Calculated values of mean nearest-neighbour distance and surface energy across films that contain lead

Using UPET 0.3.1 at the PET-OMat-S level, we calculated the mean nearest-neighbour distance and surface energy of 10 films that contain lead. The results are tabulated below.

| crystal | crystal structure | film | mean nearest-neighbour distance (Å) | surface energy (J/m²) |
|---|---|---|---|---|
| GaIr2Pb(11-20) | P-6m2 | 5.9 Å | 2.57 | 1.104 |
| SiGePbC(11-20) | P3m1 | 7.6 Å | 2.08 | 0.709 |
| CaAl2SiPb(11-20) | P3m1 | 4.3 Å | 2.66 | 0.556 |
| CdPbAsP(010) | Cc | 4.3 Å | 2.58 | 0.363 |
| Na2CdPb(110) | F-43m | 10.6 Å | 3.16 | 0.274 |
| Pb2SeS(110) | P4/mmm | 9.0 Å | 2.96 | 0.214 |
| PbTe(110) | rock salt | 9.3 Å | 3.09 | 0.189 |
| Si3Sn2Pb3(11-20) | P3m1 | 6.6 Å | 2.69 | 0.134 |
| CdPbTeSe(11-20) | R3m | 8.5 Å | 2.71 | 0.124 |
| SnPb(110) | Pmma | 11.8 Å | 3.14 | 0.044 |

Sorting the table by mean nearest-neighbour distance shows the surface energy generally decreasing, with some exceptions. Na2CdPb(110) and CdPbTeSe(11-20) go against this tendency. Na2CdPb(110) has the larger mean nearest-neighbour distance (3.16 Å against 2.71 Å), yet its surface energy is higher (0.274 J/m² against 0.124 J/m²).

The comparison of Pb2SeS(110) with Si3Sn2Pb3(11-20) also runs counter to the trend. With 2.96 Å, Pb2SeS(110) has the larger mean nearest-neighbour distance (the value for Si3Sn2Pb3(11-20) is 2.69 Å), but its surface energy of 0.214 J/m² is higher than the 0.134 J/m² obtained for Si3Sn2Pb3(11-20). The highest surface energy in the table belongs to GaIr2Pb(11-20), at 1.104 J/m², and the lowest to SnPb(110), at 0.044 J/m².